# Calculated formation energy, static permittivity, Young's modulus and volume per atom for crystals that contain yttrium

I calculated the formation energy, static permittivity, Young's modulus and volume per atom of 19 crystals that contain yttrium with PBEsol. The program used was the unnamed code. The results are collected in the table.

```
crystal,structure,formation energy (eV/atom),static relative permittivity,Young's modulus (GPa),volume per atom (Å³)
YAl3O6,R3,-3.163,14.0,268.8,9.607
YSc2Ga2N5,R-3m,-1.187,48.2,235.4,11.046
YScAlGaN4,Cm,-1.197,29.0,178.2,11.378
LuYV2O8,I-4,-3.044,16.7,163.9,11.402
Y2TaNbO8,C2,-3.294,20.0,189.8,12.073
YSc2In2N5,C2/m,-1.090,46.8,273.5,12.344
YScIn2N4,R-3m,-0.862,44.2,245.6,12.610
Y2Si2O7,C2/m,-3.306,9.2,156.6,12.948
YTaO4,Cmc2_1,-3.258,29.4,175.6,13.033
LuY3O6,Cm,-3.590,20.0,132.1,13.064
LuYO3,Cm,-3.568,21.7,162.5,13.130
Y5In3O12,P1,-2.842,19.5,160.5,13.196
LuY2ScO6,Cm,-3.515,31.3,95.5,13.860
Y2InCu3O6,C2/m,-1.969,10.9,91.3,14.641
LaY2H6F3,R-3m,-1.683,15.0,77.3,14.761
Y2ScAg3O6,C2/m,-2.302,11.7,92.9,15.237
LaY2Cu3O6,C2/m,-2.371,11.9,88.7,15.893
La2YH6F3,R-3m,-1.664,14.2,68.1,15.922
NaYSeS,Cm,-1.807,13.9,71.0,23.505
```

When the Young's modulus is higher, the volume per atom is usually smaller. One exception can be seen when YSc2In2N5 is compared with YSc2Ga2N5. YSc2In2N5 has the higher Young's modulus, 273.5 GPa against 235.4 GPa. But its volume per atom is larger, 12.344 Å³ against 11.046 Å³.